Below are the mean nearest-neighbour distance and minimum direct gap of 11 films that contain aluminium, all computed with r2SCAN using VASP 6.6.1.

| crystal | crystal structure | film | mean nearest-neighbour distance (Å) | minimum direct gap (eV) |
|---|---|---|---|---|
| YAlO3(11-20) | R-3c | 10.5 Å | 1.932 | 4.74 |
| AlN(10-10) | wurtzite | 16.2 Å | 1.852 | 3.39 |
| AlBN2(11-20) | P3m1 | 10.0 Å | 1.596 | 3.13 |
| GaAlN2(11-20) | P3m1 | 7.9 Å | 1.860 | 2.54 |
| AlInP2(100) | Pmn2_1 | 4.0 Å | 2.340 | 2.54 |
| AlP(11-20) | wurtzite | 7.7 Å | 2.317 | 2.29 |
| AlInO3(11-20) | R3c | 5.2 Å | 1.907 | 2.13 |
| AlGaInN3(001) | P2_1 | 9.8 Å | 1.899 | 2.02 |
| GaAlAs2(010) | Cm | 10.0 Å | 2.431 | 1.94 |
| Al2GaInSb4(010) | Cm | 11.0 Å | 2.675 | 0.96 |
| AlAs(110) | zinc blende | 6.0 Å | 2.436 | 0.84 |

Where the mean nearest-neighbour distance is larger, the minimum direct gap is usually smaller. AlInP2(100) goes against this: its mean nearest-neighbour distance is larger than that of AlGaInN3(001) (2.340 Å against 1.899 Å), yet its minimum direct gap is larger (2.54 eV against 2.02 eV).